### Calculated maximum shift of a host atom, outward shift of the neighbours and density of states near the Fermi level of point defects in crystals that contain tungsten

The table below lists the maximum shift of a host atom, outward shift of the neighbours and density of states near the Fermi level of 19 point defects in crystals that contain tungsten. All values were calculated with PBE in VASP.

| crystal | crystal structure | defect | max. shift of a host atom (Å) | mean outward shift of neighbours (Å) | DOS within 0.4 eV of the Fermi level (states/eV per atom) |
|---|---|---|---|---|---|
| Ir3WO8 | Cmmm | O vacancy (site 1 of 3), cell of 23 atoms | 0.181 | −0.13 | 0.46 |
| TiWC2 | R-3m | Ti vacancy, cell of 27 atoms | 0.141 | 0.03 | 0.30 |
| TaW3Si8 | Pmmm | Si vacancy (next to 5 Si, 1 Ta and 4 W), cell of 23 atoms | 0.141 | 0.00 | 0.32 |
| ZrWBC | R3m | Zr vacancy, cell of 27 atoms | 0.135 | −0.04 | 0.35 |
| TaWN2 | Imm2 | W vacancy, cell of 31 atoms | 0.117 | 0.08 | 0.23 |
| AgW3 | P2/m | Ag-on-W antisite (site 2 of 2), cell of 24 atoms | 0.115 | 0.03 | 0.63 |
| ZrWS2 | Pmm2 | Zr-on-W antisite, cell of 32 atoms | 0.108 | 0.04 | 0.52 |
| WMo3N4 | P-3m1 | W vacancy, cell of 31 atoms | 0.107 | 0.00 | 0.40 |
| TaWSi4 | C2/m | W vacancy, cell of 35 atoms | 0.105 | −0.05 | 0.29 |
| TaW2N3 | P-6m2 | W vacancy, cell of 23 atoms | 0.098 | 0.05 | 0.25 |
| WMoN2 | Cmce | N vacancy (next to 4 Mo and 2 W), cell of 31 atoms | 0.097 | 0.02 | 0.41 |
| W3MoSi8 | P2/m | W vacancy (site 1 of 2), cell of 23 atoms | 0.082 | −0.06 | 0.12 |
| AlRuW | P3m1 | Al vacancy, cell of 26 atoms | 0.070 | 0.01 | 0.61 |
| TaWB2 | R-3m | W vacancy, cell of 27 atoms | 0.057 | −0.05 | 0.30 |
| ZrW2 | cubic Laves | Zr-on-W antisite, cell of 24 atoms | 0.055 | 0.05 | 0.58 |
| WMoSi4 | Cmmm | Si-on-Mo antisite, cell of 36 atoms | 0.049 | 0.03 | 0.24 |
| WSi2 | I4/mmm | W vacancy, +1% biaxial strain in the (001) plane, cell of 26 atoms | 0.037 | −0.02 | 0.18 |
| TaWMo | P3m1 | Mo-on-Ta antisite, cell of 27 atoms | 0.036 | −0.02 | 0.50 |
| NbW2Mo | C2/m | Nb-on-Mo antisite, cell of 32 atoms | 0.022 | 0.02 | 0.48 |

There is no clear connection here between the outward shift of the neighbours and the density of states near the Fermi level. Looking at the density of states near the Fermi level column, the Ag-on-W antisite in AgW3 comes out on top with 0.63 states/eV per atom and the W vacancy in W3MoSi8 at the bottom with 0.12 states/eV per atom.